Here we look at 19 crystals of two elements. For each one, PET-OMat-S calculations in UPET gave the mean nearest-neighbour distance and bulk modulus shown in the table.

| crystal | structure | mean nearest-neighbour distance (Å) | bulk modulus (GPa) |
|---|---|---|---|
| GaIn3 | Cmmm | 3.1888 | 41.5 |
| HgPt | P4/mmm | 2.9093 | 141.7 |
| Ag4Pt | R-3m | 2.8730 | 112.0 |
| Ga7Mo | Fm-3m | 2.8540 | 87.8 |
| ScPt5 | P6/mmm | 2.7217 | 187.4 |
| Hf3Ga2 | P4/mbm | 2.6965 | 122.3 |
| Mn2Pt | Immm | 2.6875 | 179.6 |
| CuSn | NiAs type | 2.6460 | 66.1 |
| ScS | NiAs type | 2.6334 | 91.0 |
| ZnCu | CsCl type | 2.5629 | 114.7 |
| Nb5P6 | P6_3/mcm | 2.5198 | 115.6 |
| Co2Rh | C2/m | 2.4993 | 108.4 |
| Fe3Ni5 | P2/m | 2.4407 | 250.4 |
| HfB | rock salt | 2.4136 | 141.2 |
| Si3Ge | R3m | 2.3792 | 79.7 |
| MnF2 | P4_2/mnm | 2.1480 | 81.4 |
| Hf3N4 | Fd-3m | 2.1163 | 209.6 |
| SiC | I2_12_12_1 | 1.8094 | 178.8 |
| GeC | R-3m | 1.7929 | 124.1 |

Fe3Ni5 has the highest bulk modulus, 250.4 GPa, and GaIn3 the lowest, 41.5 GPa. Compare the bulk modulus and mean nearest-neighbour distance columns: no clear pattern links them.